I calculated the formation energy, density and mean nearest-neighbour distance of 7 crystals of four elements with PBEsol, using VASP, and put the results in the table below.

| crystal | formation energy (eV/atom) | density (g/cm³) | mean nearest-neighbour distance (Å) |
|---|---|---|---|
| SrCaTi2O6 (P4mm) | −3.25 | 4.5 | 2.033 |
| Zr4AlGaC2 (P-6m2) | −0.76 | 6.0 | 2.460 |
| Y3ZnTlP4 (P-43m) | −0.75 | 4.2 | 2.613 |
| Zr2Ti2Si5Ge3 (C2) | −0.59 | 5.6 | 2.611 |
| ZrPd6Si3Ge3 (P-6m2) | −0.46 | 8.5 | 2.510 |
| Al4Ni3Cu2Pt (P3m1) | −0.44 | 7.4 | 2.388 |
| CoNiRu2Ge4 (R-3m) | −0.10 | 9.7 | 2.544 |

The density and the formation energy follow each other fairly well: a higher density mostly means a higher formation energy, with some exceptions. It doesn't hold for every pair. For SrCaTi2O6 I get a density of 4.5 g/cm³ and a formation energy of −3.25 eV/atom, for Y3ZnTlP4 a density of 4.2 g/cm³ and a formation energy of −0.75 eV/atom, so SrCaTi2O6 has the higher density but its formation energy is lower. Of all the entries, CoNiRu2Ge4 comes out with the highest formation energy (−0.10 eV/atom), while the lowest formation energy belongs to SrCaTi2O6 (−3.25 eV/atom). Averaged over the 3 crystals that contain germanium, the formation energy is −0.38 eV/atom. For the rest it is −1.30 eV/atom.